## Sulfur-doped crystals: maximum gap near the Fermi level and substitution energy

Using ABINIT 10.8.3 at the PBE level, we obtained the maximum gap near the Fermi level and substitution energy of 7 sulfur-doped crystals, as listed below.

| crystal | crystal structure | defect | max. gap near the Fermi level (eV) | substitution energy (eV) |
|---|---|---|---|---|
| Si2N2O | Cmc2_1 | S-doped, cell of 30 atoms | 2.68 | 4.811 |
| AlGa3O6 | Cm | S-doped, cell of 30 atoms | 1.48 | 4.087 |
| Si5GeN8 | Pm | S-doped, cell of 28 atoms | 2.24 | 3.577 |
| LiO | P6_3/mmc | S-doped, cell of 32 atoms | 1.49 | 1.635 |
| YScAlN3 | P3m1 | S-doped, cell of 24 atoms | 0.27 | 1.491 |
| Al2Ga3As2P3 | Cm | S-doped, cell of 30 atoms | 1.45 | 0.244 |
| NaLiCl2O8 | Amm2 | S-doped, cell of 24 atoms | 5.45 | −5.087 |

No clear relation between substitution energy and maximum gap near the Fermi level is apparent in this table. A mean maximum gap near the Fermi level of 1.07 eV is found for the 3 crystals that contain aluminium, and one of 2.97 eV for all others. The maximum gap near the Fermi level ranges from 0.27 eV for S-doped YScAlN3 to 5.45 eV for S-doped NaLiCl2O8.

Defect energies are reported for neutral defects, with atoms exchanged with the pure elements.